### Calculated minimum direct gap, volume per atom and density for crystals that contain sulfur

Calculated values of minimum direct gap, volume per atom and density are given for 11 crystals that contain sulfur. The calculations used LDA in GPAW.

| crystal | minimum direct gap (eV) | volume per atom (Å³) | density (g/cm³) |
|---|---|---|---|
| MgS (P6_3mc) | 3.35 | 21.839 | 2.14 |
| Mg3SeS2 (P3m1) | 2.66 | 22.941 | 2.61 |
| K2S (antifluorite) | 2.64 | 30.742 | 1.99 |
| AlPS4 (P222) | 2.46 | 23.055 | 2.24 |
| RbScS2 (R-3m) | 2.36 | 22.635 | 3.57 |
| MoS2 (R3m) | 1.82 | 16.830 | 5.26 |
| Sr4Te3S (Pm-3m) | 1.58 | 32.759 | 4.85 |
| IrSbS (P2_13) | 1.55 | 17.799 | 10.76 |
| GaS (P-6m2) | 1.54 | 20.778 | 4.07 |
| PtSnS4 (P3m1) | 1.35 | 19.810 | 6.18 |
| Cu2S (Pn-3m) | 1.32 | 18.681 | 4.72 |

- On the whole, the density falls as the minimum direct gap rises.
- For MoS2 and GaS the order is different: MoS2 has the larger minimum direct gap (1.82 eV versus 1.54 eV), while its density (5.26 g/cm³) is higher than that of GaS (4.07 g/cm³).
- IrSbS relative to Cu2S is a further case. Its minimum direct gap is larger (1.55 eV and 1.32 eV respectively), whereas its density is higher (10.76 g/cm³ and 4.72 g/cm³ respectively).
- Values of minimum direct gap range from 1.32 eV for Cu2S to 3.35 eV for MgS.
- With minimum direct gap values of 1.58 eV and 1.55 eV, Sr4Te3S and IrSbS are nearly matched, while their density values of 4.85 g/cm³ and 10.76 g/cm³ are not.